For 11 crystals of space group Pm, the band gaps were calculated with PBE using FLEUR, and the results are collected in the table below. The crystal structures were relaxed beforehand with PBE+D3(BJ), a different method from the one used for the values here. The mean atomic mass is not a calculated result but follows directly from the chemical formula.

| crystal | mean atomic mass (u) | band gap (eV) |
|---|---|---|
| ZrSnSe2S2 | 72.00 | 0.000 |
| ZrHfTeSeS2 | 90.07 | 0.000 |
| Mo4Te3S5 | 77.24 | 0.201 |
| Bi2Sb2TeSe3S2 | 109.01 | 0.209 |
| Mo4Te2SeS5 | 73.19 | 0.308 |
| ZrHfSe2S2 | 81.96 | 0.393 |
| GaInSe2 | 85.62 | 0.445 |
| Mo4TeSe2S5 | 69.14 | 0.454 |
| Mo4Se3S5 | 65.08 | 0.624 |
| WMoS4 | 68.01 | 0.826 |
| ZrHfS6 | 57.76 | 1.002 |

A mean band gap of 0.304 eV is found for the 8 crystals that contain selenium, and one of 0.676 eV for those that do not. Crystals with a larger band gap tend, on the whole, to have a lower mean atomic mass. An exception is GaInSe2 compared with ZrSnSe2S2: although the band gap of GaInSe2 is larger (0.445 eV against 0.000 eV), its mean atomic mass is higher (85.62 u against 72.00 u).